### Computed minimum direct gap, lattice parameter b and mean nearest-neighbour distance for crystals of space group P2/m that contain sulfur

Here we report calculated minimum direct gap, lattice parameter b and mean nearest-neighbour distance for 12 crystals of space group P2/m that contain sulfur. All values come from PBE+D3(BJ) calculations run in the unnamed plane-wave code.

```
crystal    minimum direct gap (eV)   b (Å)  mean nearest-neighbour distance (Å)
Al4Se3S3                     0.729  3.5572                                 2.40
TiPtS4                       0.372  3.4793                                 2.41
PtSnS4                       1.100  3.6317                                 2.43
HfPtS4                       0.911  3.5947                                 2.44
ZrPtS4                       0.820  3.6113                                 2.45
PtSnSe2S2                    0.610  3.7353                                 2.48
ZrHf2TiS8                    0.490  3.5615                                 2.50
ZrPtSe2S2                    0.585  3.6853                                 2.50
ZrHfS4                       0.899  3.6221                                 2.54
HfSeS                        0.635  3.6595                                 2.58
Sb2TeSeS                     0.439  4.0628                                 2.80
Bi4Te3S3                     0.151  4.1899                                 2.86
```

Crystals with a larger mean nearest-neighbour distance mostly show a larger lattice parameter b too, although not every pair need follow this. One departure concerns ZrHf2TiS8 and PtSnS4. With 2.50 Å, ZrHf2TiS8 has a larger mean nearest-neighbour distance than PtSnS4 with 2.43 Å, but its lattice parameter b is smaller: 3.5615 Å compared with 3.6317 Å. For TiPtS4 3.4793 Å, ZrPtS4 3.6113 Å, HfPtS4 3.5947 Å, which differ only in one element taken further down the same group, the lattice parameter b follows no single direction. Of all the entries, Bi4Te3S3 reaches the largest lattice parameter b (4.1899 Å), while TiPtS4 has the smallest lattice parameter b (3.4793 Å).